For 9 crystals of space group R3m, the density and transverse speed of sound were calculated with MACE-MPA-0 using MACE 0.3.16. The results are collected in the following table.

```
crystal	density (g/cm³)	transverse speed of sound (km/s)
ScZnInO4	5.238	3.092
LaCeZn17	7.308	2.531
Cu3AgPt	11.614	2.083
MgScGa3CdO8	5.238	3.353
Cd2Pb3SeS4	7.009	1.581
Ga2In3AsP4	4.538	2.582
GaIn4As2P3	4.785	2.313
Al8P7N	2.385	3.856
Al8SbP7	2.665	3.863
```

The transverse speed of sound ranges from 1.581 km/s for Cd2Pb3SeS4 to 3.863 km/s for Al8SbP7. There is a general tendency for the transverse speed of sound to be lower in crystals whose density is higher. The tendency does not hold for MgScGa3CdO8 and Ga2In3AsP4. Although the density of MgScGa3CdO8 is higher (5.238 g/cm³, compared with 4.538 g/cm³), its transverse speed of sound of 3.353 km/s is higher than the 2.582 km/s of Ga2In3AsP4.